For 16 crystals of space group Cmmm, we calculated the density and mean nearest-neighbour distance with PET-OMAD-S, using UPET, and collect the results here. Unlike the other columns, the mean atomic mass follows directly from the formula.

| crystal | density (g/cm³) | mean atomic mass (u) | mean nearest-neighbour distance (Å) |
|---|---|---|---|
| Al4RuOs | 8.05 | 66.5 | 2.590 |
| MgIn2 | 5.92 | 84.6 | 3.014 |
| Al2Mo | 5.59 | 50.0 | 2.590 |
| Pb3SeS2 | 7.94 | 127.4 | 2.963 |
| Mg3ZnS4 | 3.26 | 33.3 | 2.554 |
| Cs2Sn2BrCl5 | 3.69 | 76.0 | 2.963 |
| Cs6BrCl5 | 4.25 | 87.9 | 3.529 |
| TaSbO5 | 4.89 | 54.7 | 1.905 |
| Cd4TeSeS2 | 6.71 | 90.0 | 2.781 |
| Ba3SrSi8 | 4.18 | 60.4 | 2.708 |
| HfTa3 | 16.25 | 180.3 | 2.819 |
| Nb5Ga13 | 8.08 | 76.2 | 2.643 |
| NbMo | 9.61 | 94.4 | 2.756 |
| TiGeO4 | 5.16 | 30.7 | 1.910 |
| MgCdSn2S4 | 4.93 | 62.8 | 2.733 |
| NaSrTa2O6 | 7.50 | 56.9 | 2.132 |

- Looking across the table, mean nearest-neighbour distance and mean atomic mass mostly move together, a larger mean nearest-neighbour distance usually meaning a higher mean atomic mass.
- Cs6BrCl5 runs against this trend: its mean nearest-neighbour distance is larger than that of HfTa3 (3.529 Å against 2.819 Å), yet its mean atomic mass, at 87.9 u, is lower than the 180.3 u of HfTa3.
- With almost equal mean nearest-neighbour distances, 2.781 Å for Cd4TeSeS2 and 2.819 Å for HfTa3, the two still differ clearly in mean atomic mass: 90.0 u against 180.3 u.